Calculations with r2SCAN+rVV10 in VASP gave the shear modulus, elastic constant C11 and Fermi velocity of 6 crystals that contain hafnium, which are collected in the table below.

```
crystal   structure  shear modulus (GPa)  C11 (GPa)  mean Fermi velocity (×10⁵ m/s)
HfAg3    Cu3Au type                 27.3      138.5                            3.64
Hf2Pd        I4/mmm                 60.6      246.9                            5.09
HfRu      CsCl type                112.0      421.8                            8.02
HfRh3    Cu3Au type                131.8      371.5                            4.72
HfN       rock salt                170.8      644.3                           11.25
HfIr3    Cu3Au type                174.2      465.5                            5.18
```

On the whole, where the elastic constant C11 was higher, the Fermi velocity was higher too. This tendency did not hold for HfRh3 and Hf2Pd. Although HfRh3 had the higher elastic constant C11 (371.5 GPa against 246.9 GPa), its Fermi velocity of 4.72 ×10⁵ m/s was lower than the 5.09 ×10⁵ m/s of Hf2Pd. Of the crystals in the table, HfN had the highest Fermi velocity, at 11.25 ×10⁵ m/s, and HfAg3 the lowest, at 3.64 ×10⁵ m/s.